**Crystals that contain yttrium: calculated elastic constant C13 and Young's modulus**

The elastic constant C13 and Young's modulus shown here for 15 crystals that contain yttrium were not measured but calculated, with MACE-MPA-0 as implemented in MACE 0.3.16.

```
crystal	structure	C13 (GPa)	Young's modulus (GPa)
Cs2YAuI6	P4/mmm	3.02	17.01
Y4GaAgHg2	R-3m	39.51	65.16
YFeBC	P4mm	107.54	75.13
LuYCu6	R-3m	53.06	76.48
Y4Sb2O	I4/mmm	48.72	82.19
YGaCu2O4	P-3m1	85.82	82.28
Y2MnCoO6	P-6m2	126.59	136.22
YCoCuP2	I-4m2	60.85	139.38
YAl2BiO6	P-3m1	138.99	173.75
Y2AlInO6	R3	94.88	175.72
YAl3Ga2N6	P3m1	95.74	302.93
YNbC2	R-3m	130.75	303.35
YZrN2	R-3m	116.55	328.46
Y2Sc3N5	I4/mmm	92.70	338.52
YTaN2	P6_3/mmc	147.54	386.55
```

The highest Young's modulus in the table was found for YTaN2 (386.55 GPa), the lowest for Cs2YAuI6 (17.01 GPa). The elastic constant C13 and the Young's modulus tended to rise together: where the elastic constant C13 was higher, the Young's modulus was usually higher as well. This did not hold for YFeBC and YCoCuP2. The elastic constant C13 of YFeBC, 107.54 GPa, exceeded that of YCoCuP2, 60.85 GPa, but the Young's modulus of YFeBC was lower, at 75.13 GPa against 139.38 GPa. Among the crystals in the table, 4 contain nitrogen. Their mean Young's modulus was 339.12 GPa, while that of the others was 120.61 GPa.